Survey of crystals of space group Amm2 that contain silicon with respect to density, mean nearest-neighbour distance and formation energy

Calculations with PBE in CP2K were carried out for 7 crystals of space group Amm2 that contain silicon. The table gives the resulting density, mean nearest-neighbour distance and formation energy. The mean atomic mass is obtained from the composition and does not depend on the calculations.

```
crystal        density (g/cm³)  mean nearest-neighbour distance (Å)  formation energy (eV/atom)  mean atomic mass (u)
Ti3CoPt2Si2Ge            9.049                                2.441                       -0.81                    80
NbWSi2Ge2                8.719                                2.686                       -0.18                    80
TaMoSi3Ge                8.215                                2.672                       -0.36                    72
NiPdSi                   8.163                                2.361                       -0.52                    64
Zr3HfSi8                 5.611                                2.579                       -0.65                    56
Ti2CoNi3Si6              4.924                                2.361                       -0.41                    42
Ti2Si3Ge                 4.706                                2.665                       -0.33                    42
```

There is a general tendency for the formation energy to be higher in crystals with a larger mean nearest-neighbour distance. The tendency does not hold for Zr3HfSi8 and Ti2CoNi3Si6: with 2.579 Å the mean nearest-neighbour distance of Zr3HfSi8 is larger than the 2.361 Å of Ti2CoNi3Si6, while the formation energy of Zr3HfSi8, -0.65 eV/atom, is lower than that of Ti2CoNi3Si6, -0.41 eV/atom.

The calculations give no indication of whether each of these crystals can be produced. Some of them have so far been described only in theory.